Below are 7 crystals that contain selenium. For each one the transverse speed of sound, mean nearest-neighbour distance and band gap were calculated with PBEsol, using the unnamed code.

```
crystal      structure  transverse speed of sound (km/s)  mean nearest-neighbour distance (Å)  band gap (eV)
Ge4Te2SeS         P2/m                               2.8                                 2.79          0.000
Mg8TeSeS6           Pm                               2.5                                 2.47          1.952
ScAlCu2SeS3         P1                               2.2                                 2.30          1.512
LiTaSe3            R3c                               1.8                                 2.49          0.556
MgAg2SiSe4       I-42m                               1.7                                 2.41          0.709
In3Ag3Te5Se         Cm                               1.7                                 2.85          0.000
RbCeSeO           Pmm2                               1.6                                 2.54          0.000
```

The mean nearest-neighbour distance ranges from 2.30 Å for ScAlCu2SeS3 to 2.85 Å for In3Ag3Te5Se. Sort the crystals by band gap. The mean nearest-neighbour distance then mostly falls. So a larger band gap tends to mean a smaller mean nearest-neighbour distance. Not every pair follows the trend. Take Mg8TeSeS6 and ScAlCu2SeS3, with a band gap of 1.952 eV and 1.512 eV. The mean nearest-neighbour distance values are 2.47 Å and 2.30 Å. So the mean nearest-neighbour distance of Mg8TeSeS6 is larger, against the trend. Measured band gaps are usually larger than those calculated with PBEsol.